The Debye temperature and mean nearest-neighbour distance shown here for 12 crystals of space group Pm-3m were not measured but calculated, with PBEsol as implemented in VASP.

```
crystal   elastic Debye temperature (K)  mean nearest-neighbour distance (Å)
MgPb3Se4                         226.14                               2.9939
LaSc3P4                          449.16                               2.7363
Rb4I3Br                          115.36                               3.6025
KLi3Br4                          229.60                               2.9246
CeRh3B                           334.90                               2.2620
Si                               378.75                               2.5124
Ca3CdF8                          437.59                               2.3473
Sc4Sb3As                         313.35                               2.8609
Ca3AsF3                          405.54                               2.6623
Ba3GeO                           234.13                               2.8710
Sn3PbF8                          256.41                               2.5149
Sc4CN3                           839.71                               2.2565
```

The Debye temperature was highest for Sc4CN3, at 839.71 K, and lowest for Rb4I3Br, at 115.36 K. On the whole, the Debye temperature decreased as the mean nearest-neighbour distance increased, so that crystals with a larger mean nearest-neighbour distance mostly had a lower Debye temperature.

An exception to this tendency was LaSc3P4: its mean nearest-neighbour distance was larger than that of CeRh3B (2.7363 Å against 2.2620 Å), yet its Debye temperature was higher (449.16 K against 334.90 K). Although the mean nearest-neighbour distance of CeRh3B, 2.2620 Å, was close to that of Sc4CN3, 2.2565 Å, their Debye temperature differed markedly, at 334.90 K and 839.71 K. Among the crystals in the table, 3 contain scandium. Their mean Debye temperature was 534.07 K, while that of the others was 290.94 K.